Minimum direct gaps of crystals that contain titanium

Here are 14 crystals that contain titanium. Their minimum direct gaps were calculated with LDA in CP2K 2026.2. The crystal structures used here were relaxed with PBE first. Only the mean atomic mass is not a calculated value. It follows from the formula.

```
crystal       structure  minimum direct gap (eV)  mean atomic mass (u)
MgTiCu2O4          C2/m                     0.82                  32.9
TiSiO4             Cmmm                     0.89                  23.3
TiGeO4             Cmmm                     1.00                  30.7
Ti2Sn3O10          Cmmm                     1.38                  40.8
Ti2Pb4Sb2O13       Imm2                     1.84                  65.5
MgTiO3             Pnma                     2.31                  24.0
TiSe2O6          P2_1/c                     2.40                  33.5
KLaTi2O6           Amm2                     2.40                  37.0
ZrTiO4         P2_12_12                     2.54                  33.8
ZrTiO4             P2/c                     2.65                  33.8
TiO2               C2/m                     2.77                  26.6
KTi2BiO6           Amm2                     2.88                  44.0
ZrTiZn2O6            R3                     3.20                  36.6
TiO2             P3_121                     3.26                  26.6
```

At 3.26 eV, the minimum direct gap of TiO2 (P3_121) is the largest here. The minimum direct gap of MgTiCu2O4, 0.82 eV, is the smallest. Here the minimum direct gap and the mean atomic mass look unrelated. The minimum direct gap averages 2.80 eV over the 3 crystals that contain zirconium and 2.00 eV over the rest. Whether every crystal here can actually be made is not something these calculations tell you. Some are purely hypothetical.